Below are Debye temperature and formation energy for 8 crystals of space group R-3m. Every value comes from MACE-MPA-0 calculations done in MACE 0.3.16.

| crystal | elastic Debye temperature (K) | formation energy (eV/atom) |
|---|---|---|
| Sn2Se3S | 217 | -0.3695 |
| AlGa | 245 | 0.0197 |
| CoCuS2 | 351 | -0.2909 |
| MnNiS2 | 378 | -0.3529 |
| LiMnS2 | 383 | -0.8679 |
| HfNb3O8 | 481 | -2.7363 |
| CoNi4Si10 | 483 | -0.3894 |
| Sc5Al2N7 | 883 | -1.7117 |

Of all entries, AlGa comes out with the highest formation energy (0.0197 eV/atom) and HfNb3O8 with the lowest formation energy (-2.7363 eV/atom). Sorting by Debye temperature roughly reverses the order by formation energy, with a higher Debye temperature usually meaning a lower formation energy. An exception is CoCuS2 against Sn2Se3S. Its Debye temperature is higher (351 K against 217 K), yet its formation energy is higher (-0.2909 eV/atom against -0.3695 eV/atom). Although HfNb3O8 and CoNi4Si10 hardly differ in Debye temperature (481 K versus 483 K), their formation energy values, -2.7363 eV/atom and -0.3894 eV/atom, are clearly different.